Films with (001) faces: surface energy and mean nearest-neighbour distance

For 14 films with (001) faces, the table gives the surface energy and mean nearest-neighbour distance as obtained from SevenNet-0 calculations carried out with SevenNet.

```json
[
  {"crystal": "Ta(001)", "crystal structure": "bcc", "film": "11.5 Å", "surface energy (J/m²)": 2.67, "mean nearest-neighbour distance (Å)": 2.83},
  {"crystal": "Nb4AlTe8(001)", "crystal structure": "F-43m", "film": "16.9 Å", "surface energy (J/m²)": 0.17, "mean nearest-neighbour distance (Å)": 2.71},
  {"crystal": "SrSi2(001)", "crystal structure": "P4_132", "film": "9.7 Å", "surface energy (J/m²)": 0.47, "mean nearest-neighbour distance (Å)": 2.66},
  {"crystal": "ZrNbP(001)", "crystal structure": "Pnma", "film": "12.4 Å", "surface energy (J/m²)": 1.99, "mean nearest-neighbour distance (Å)": 2.61},
  {"crystal": "CoIr2(001)", "crystal structure": "C2/c", "film": "10.8 Å", "surface energy (J/m²)": 2.17, "mean nearest-neighbour distance (Å)": 2.60},
  {"crystal": "NiPd(001)", "crystal structure": "Pmmn", "film": "10.8 Å", "surface energy (J/m²)": 1.43, "mean nearest-neighbour distance (Å)": 2.52},
  {"crystal": "CrSi(001)", "crystal structure": "P2_13", "film": "11.4 Å", "surface energy (J/m²)": 1.79, "mean nearest-neighbour distance (Å)": 2.35},
  {"crystal": "TiN(001)", "crystal structure": "rock salt", "film": "12.6 Å", "surface energy (J/m²)": 1.40, "mean nearest-neighbour distance (Å)": 2.08},
  {"crystal": "SnO2(001)", "crystal structure": "Pa-3", "film": "10.2 Å", "surface energy (J/m²)": 1.30, "mean nearest-neighbour distance (Å)": 2.06},
  {"crystal": "IrO2(001)", "crystal structure": "Pa-3", "film": "12.2 Å", "surface energy (J/m²)": 1.04, "mean nearest-neighbour distance (Å)": 1.96},
  {"crystal": "LiNbO3(001)", "crystal structure": "C2/c", "film": "19.6 Å", "surface energy (J/m²)": 1.68, "mean nearest-neighbour distance (Å)": 1.91},
  {"crystal": "NiB(001)", "crystal structure": "Cmcm", "film": "10.4 Å", "surface energy (J/m²)": 1.89, "mean nearest-neighbour distance (Å)": 1.90},
  {"crystal": "AlGaO3(001)", "crystal structure": "C2/m", "film": "16.7 Å", "surface energy (J/m²)": 1.08, "mean nearest-neighbour distance (Å)": 1.81},
  {"crystal": "MgSiO3(001)", "crystal structure": "C2/m", "film": "5.5 Å", "surface energy (J/m²)": 1.19, "mean nearest-neighbour distance (Å)": 1.70}
]
```

Of the crystals listed, Ta(001) has the highest surface energy, 2.67 J/m², and Nb4AlTe8(001) the lowest, 0.17 J/m². Between the mean nearest-neighbour distance and the surface energy there is no clear relation in this table.